This section reports the density of states near the Fermi level and Fermi velocity of 8 crystals of two elements. The values were computed at the PBE level using Elk. Each crystal structure had first been relaxed using PBEsol. Unlike the other columns, the mean atomic mass comes from the formula alone.

```
crystal           DOS within 0.2 eV of the Fermi level (states/eV per atom)  mean Fermi velocity (×10⁵ m/s)  mean atomic mass (u)
YO (zinc blende)                                                       0.76                           3.926                 52.45
CuS (rock salt)                                                        0.51                           7.783                 47.80
MoP (WC type)                                                          0.38                           6.317                 63.46
CoGe2 (I4/mmm)                                                         0.57                           4.970                 68.06
BaSi2 (P6/mmm)                                                         0.60                           5.444                 64.50
Ag2O (CdI2 type)                                                       0.63                           3.816                 77.25
NbV (P2_1/m)                                                           1.56                           3.164                 71.92
AgAs (NiAs type)                                                       0.43                           7.180                 91.40
```

Where the Fermi velocity is higher, the density of states near the Fermi level is mostly lower. The tendency does not hold for CuS and MoP. Of the two, CuS has the higher Fermi velocity, at 7.783 ×10⁵ m/s compared with 6.317 ×10⁵ m/s. Its density of states near the Fermi level, however, is higher: 0.51 states/eV per atom compared with 0.38 states/eV per atom. The density of states near the Fermi level ranges from 0.38 states/eV per atom for MoP to 1.56 states/eV per atom for NbV.